Using PBE within GPAW, we calculated the formation energy and volume per atom of 14 crystals that contain tin. The results are collected in the table.

| crystal | structure | formation energy (eV/atom) | volume per atom (Å³) |
|---|---|---|---|
| ScGe4Sn3 | Pm-3m | 0.04 | 23.8 |
| ZnSnO3 | C2/m | -1.50 | 12.7 |
| SiSn3S8 | Immm | -0.20 | 22.8 |
| Ge7Sn | I-42m | 0.02 | 25.4 |
| Mg2Cu4SiSn | P-6m2 | -0.04 | 15.7 |
| Ni4CuAgSn2 | R-3m | -0.08 | 14.1 |
| SiGeSn2 | Cm | 0.09 | 28.7 |
| SiGe6Sn | Pm | 0.05 | 24.9 |
| HfSnS4 | P-4m2 | -0.75 | 21.9 |
| CsSnI3 | Pnma | -1.10 | 47.3 |
| SiGe7Sn2C10 | C2 | 0.43 | 12.9 |
| CsSnICl2 | P4/mmm | -1.34 | 40.2 |
| Cu6GeSn | Pmm2 | 0.01 | 13.8 |
| La2In3Sn2Pb | Pmmm | -0.53 | 28.0 |

Of all entries, CsSnI3 shows the largest volume per atom, 47.3 Å³, whereas the volume per atom of ZnSnO3, 12.7 Å³, is the smallest. A comparison of the formation energy with the volume per atom yields no discernible pattern across this set.